We computed formation energy, mean nearest-neighbour distance and density with MACE-MPA-0 in MACE for 15 crystals that contain zirconium, and the table gives the results.

```
crystal	structure	formation energy (eV/atom)	mean nearest-neighbour distance (Å)	density (g/cm³)
ScZrTaV	Pmm2	0.278	2.8724	8.1
Mg4ZrSnO8	F-43m	-2.715	2.0276	4.4
MgZrAl2O6	R32	-3.081	1.9258	4.5
ZrSi	Pnma	-0.949	2.5905	5.6
Sr4ZrHf2NbO12	I4/mmm	-3.329	2.2260	6.3
Zr6AlSnC2	Fm-3m	-0.581	2.4567	6.4
ZrFe2	cubic Laves	-0.288	2.6426	7.6
Zr3O	R-3c	-1.446	2.2876	6.5
ZrNbC2	R-3m	-0.749	2.2850	7.1
ZrSn2Pb3O9	Cm	-1.894	2.1312	8.2
Zr5HfN6	P-6m2	-1.711	2.2939	8.2
Sr3ZrHf2O9	P4/mmm	-3.464	2.2449	6.6
ZrReSi	P-62m	-0.758	2.6001	10.4
CaZr8Pb7O24	Pm-3m	-2.625	2.2715	7.3
Ba4Zr3HfO12	P4/mmm	-3.417	2.2914	6.5
```

There is a clear tendency in the table for a larger mean nearest-neighbour distance to come with a higher formation energy. Look at Ba4Zr3HfO12 and ZrSn2Pb3O9 to see that the rule is not strict: Ba4Zr3HfO12 has a larger mean nearest-neighbour distance (2.2914 Å against 2.1312 Å), but a lower formation energy (-3.417 eV/atom against -1.894 eV/atom).